**Iron-doped crystals: change in volume per atom and distance to the site's neighbours**

We calculated the change in volume per atom and distance to the site's neighbours of 6 iron-doped crystals. The method was SevenNet-l3i5+D3(BJ), and the program was SevenNet 0.13.0.

| crystal | crystal structure | defect | change in volume (%) | mean distance to neighbours (Å) |
|---|---|---|---|---|
| AlGa2SbP2 | Imm2 | Fe-doped, −2.25% biaxial strain in the (001) plane, cell of 30 atoms | -1.04 | 2.3312 |
| RbMnF3 | cubic perovskite | Fe-doped, cell of 40 atoms | -0.78 | 2.1202 |
| GaSe | P-6m2 | Fe-doped, cell of 32 atoms | -0.63 | 2.3737 |
| Ga4Se3S | P3m1 | Fe-doped, cell of 48 atoms | -0.29 | 2.3367 |
| WMoTeS3 | P3m1 | Fe-doped, cell of 24 atoms | -0.26 | 2.4736 |
| NbCoSn | I-4m2 | Fe-doped, −1.5% biaxial strain in the (001) plane, cell of 24 atoms | -0.19 | 2.5242 |

The distance to the site's neighbours and the change in volume per atom tend to rise together. A larger distance to the site's neighbours usually comes with a larger change in volume per atom. Compare Fe-doped AlGa2SbP2 and Fe-doped RbMnF3: distance to the site's neighbours 2.3312 Å and 2.1202 Å, change in volume per atom -1.04 % and -0.78 %. Here the crystal with the larger distance to the site's neighbours has the smaller change in volume per atom, against the trend.